### Calculated gap between filled and empty levels and maximum atomic spin moment for point defects in crystals that contain chlorine

This table records the gap between filled and empty levels and maximum atomic spin moment obtained for 10 point defects in crystals that contain chlorine. All values were calculated with LDA in VASP. The geometries had been relaxed with a different method, r2SCAN, prior to these calculations.

```
crystal    crystal structure                               defect  gap between filled and empty levels (eV)  max. spin moment of an atom (μB)
Cd2AgCCl                P4mm           Ni-doped, cell of 30 atoms                                      0.00                               0.6
K2PtCl4               P4/mmm          K vacancy, cell of 27 atoms                                      0.00                               0.1
Hg3S2Cl2               I2_13                             12.5% Se                                      0.31                               0.4
CaCl2O4                    –  Ca vacancy, sheet, cell of 27 atoms                                      0.00                               0.1
KClO3                 P2_1/m           Te-doped, cell of 40 atoms                                      0.46                               0.2
Cs3BrCl2               P-3m1            O-doped, cell of 24 atoms                                      0.10                               0.7
ThCl4               I4_1/amd         Cl vacancy, cell of 29 atoms                                      0.04                               0.3
Ac2BrClO2               P4mm           Se-doped, cell of 24 atoms                                      0.00                               0.4
SrBiClO2                Cmcm                               25% Se                                      0.19                               0.3
BaClF                 P4/nmm         Ba vacancy, cell of 23 atoms                                      0.00                               0.2
```

In these results, gap between filled and empty levels and maximum atomic spin moment did not appear to be related in any clear way.